# Crystals of space group Pmmm that contain gold: computed maximum atomic spin moment, degree of spin polarisation near the Fermi level and lattice parameter a

LDA calculations with VASP were performed for 7 crystals of space group Pmmm that contain gold, and the resulting maximum atomic spin moment, degree of spin polarisation near the Fermi level and lattice parameter a are given in the table.

```
crystal     max. spin moment of an atom (μB)  degree of spin polarisation (%)  a (Å)
TiMn2AuO4                                4.2                             63.1   2.97
Mn2FeAuO4                                4.0                             42.1   2.96
Mn2NiAuO4                                4.0                             18.8   2.92
Mn2CoAuO4                                4.0                             28.5   2.91
VMn2AuO4                                 4.2                             33.5   2.90
LiCdCo4Au2                               1.5                             74.3   2.65
Ni3Au                                    0.5                             72.3   2.64
```

The upper end of the lattice parameter a range is occupied by TiMn2AuO4 (2.97 Å) and the lower end by Ni3Au (2.64 Å). As a general tendency, crystals whose lattice parameter a is larger also have a larger maximum atomic spin moment. One counterexample is found in Mn2FeAuO4, whose lattice parameter a is larger than that of VMn2AuO4 (2.96 Å against 2.90 Å) while its maximum atomic spin moment is smaller (4.0 μB against 4.2 μB).

No conclusion on whether each of these crystals can be made is drawn from these calculations. Some of them exist only as models.